### Values of transverse speed of sound and Poisson's ratio across crystals of three elements

For this entry we calculated the transverse speed of sound and Poisson's ratio of 8 crystals of three elements, using PBEsol as implemented in CP2K.

| crystal | structure | transverse speed of sound (km/s) | Poisson's ratio |
|---|---|---|---|
| VFeP | half-Heusler | 4.4 | 0.280 |
| ScAlP2 | P4/mmm | 4.3 | 0.255 |
| YInN2 | P4/mmm | 3.9 | 0.236 |
| TaCo2Ir | P4/mmm | 3.2 | 0.264 |
| HfZn2Ge | P4/mmm | 2.4 | 0.286 |
| LuPdSb | half-Heusler | 2.2 | 0.290 |
| CdHg2S3 | I-4m2 | 1.6 | 0.375 |
| Tl3IBr2 | P-6m2 | 0.9 | 0.369 |

No crystal in the table has a Poisson's ratio above that of CdHg2S3 (0.375) or below that of YInN2 (0.236). On the whole, the transverse speed of sound goes down as the Poisson's ratio goes up. Expect some exceptions. Take VFeP (Poisson's ratio 0.280, transverse speed of sound 4.4 km/s) and YInN2 (Poisson's ratio 0.236, transverse speed of sound 3.9 km/s). The first has the higher Poisson's ratio, but its transverse speed of sound is higher, which goes against the trend.